## Crystals of four elements, calculated volumes per atom

The table lists the volumes per atom of 13 crystals of four elements, calculated with PBE+U in VASP 6.6.1. The formula, not the calculation, gives the mean atomic mass.

```
crystal	structure	volume per atom (Å³)	mean atomic mass (u)
Na3V2MnO6	P-1	11.1	27
LaPrCr2O6	Pmc2_1	12.2	48
LiFeAgF4	Pc	12.8	35
NiSO3F	P2_1/c	12.9	26
VCrAgO5	Pmn2_1	13.5	36
K2VW5O18	Cmmm	14.4	51
BaSr3Co4F16	Cm	14.7	39
Sr3YVO6	C2/c	14.8	45
KMnSnF7	Cmcm	15.2	35
Sr4Fe6WO16	Fmm2	18.9	42
CsTlCoF6	Imma	18.9	57
CsBaVO3	Cmce	20.3	62
CsGdCdSe3	Cmcm	33.5	107
```

As a rule, the volume per atom is larger where the mean atomic mass is higher. The tendency fails for LaPrCr2O6 compared with KMnSnF7: mean atomic mass 48 u against 35 u, yet volume per atom 12.2 Å³ against 15.2 Å³, so its volume per atom is smaller despite its higher mean atomic mass. Crystals that contain caesium (3 in the table) average 24.2 Å³ in volume per atom, the remaining ones 14.1 Å³.